Using GPAW 26.7.0 at the LDA level, we computed the volume per atom, minimum direct gap and effective electron mass of 17 crystals that contain zirconium. The table collects these results.

| crystal | volume per atom (Å³) | minimum direct gap (eV) | electron mass (mₑ) |
|---|---|---|---|
| ZrGeSn2O8 (Cmm2) | 11.26 | 2.15 | 0.31 |
| ZrRhAs (half-Heusler) | 17.95 | 1.47 | 0.31 |
| KBaZrNbO6 (F-43m) | 13.25 | 2.32 | 0.46 |
| Zr3HfO8 (C222) | 13.68 | 4.10 | 0.59 |
| ZrO2 (fluorite) | 10.46 | 3.83 | 0.71 |
| ZrPI (P3m1) | 25.41 | 1.58 | 0.62 |
| BaSrZr2O6 (P4/mmm) | 13.90 | 3.45 | 0.47 |
| ZrSiO4 (Amm2) | 22.78 | 4.82 | 0.67 |
| Sc4ZrHfSi2O14 (Cm) | 12.53 | 4.69 | 2.16 |
| Zr2HfTiO8 (P1) | 10.75 | 2.97 | 2.27 |
| ZrIrSb (half-Heusler) | 20.20 | 1.94 | 0.39 |
| Zr3Si5C8 (P-4) | 12.07 | 0.30 | 0.43 |
| BaZr2PbO6 (Pmm2) | 14.08 | 3.61 | 0.65 |
| ZrHfO4 (Pmmn) | 10.63 | 4.17 | 0.83 |
| PbZrO3 (P4mm) | 13.89 | 2.55 | 0.32 |
| ZrHfNi2Sn2 (R3m) | 17.91 | 0.93 | 0.51 |
| BaZrO3 (cubic perovskite) | 14.19 | 3.33 | 0.46 |

Crystals with a larger minimum direct gap mostly have a larger effective electron mass as well, although this is a tendency rather than a strict rule. Compare PbZrO3 with ZrHfNi2Sn2. Although PbZrO3 has the larger minimum direct gap of the two (2.55 eV against 0.93 eV), its effective electron mass of 0.32 mₑ is smaller than the 0.51 mₑ of ZrHfNi2Sn2.

Whether all of these crystals can be made is not something these calculations can show, and some of them exist only on paper.